Below are Young's modulus, elastic constant C33 and Debye temperature of 17 crystals of space group R-3m, calculated with PET-OMat-S using UPET.

```
crystal,Young's modulus (GPa),C33 (GPa),elastic Debye temperature (K)
CsK3Cl4,20.61,23.6,190
Sn2TeSe,48.31,51.0,186
Al4Te3,63.97,73.4,264
La2Ag17,54.14,119.7,181
NiPdGe4,69.27,126.5,241
Li3Fe3PtO8,122.64,138.3,448
Ag4Pt,92.15,169.4,217
Zr2VMn4W,174.69,234.4,366
TiAl2Rh,108.51,235.2,364
Ni3Au,159.66,276.3,316
HfCo3,141.88,277.3,306
CrFe3,162.49,283.4,418
NiCuRu2,268.44,368.2,446
Ta2CrC2,321.05,394.1,467
Hf3Mo2N5,246.15,445.7,415
Ti7CN6,403.09,461.7,857
FeW3,302.64,476.6,354
```

Young's modulus ranges from 20.61 GPa for CsK3Cl4 up to 403.09 GPa for Ti7CN6. Crystals with a higher elastic constant C33 mostly have a higher Young's modulus as well. The trend does not hold for HfCo3 and Zr2VMn4W. Although the elastic constant C33 of HfCo3 is higher (277.3 GPa versus 234.4 GPa), its Young's modulus is lower (141.88 GPa versus 174.69 GPa).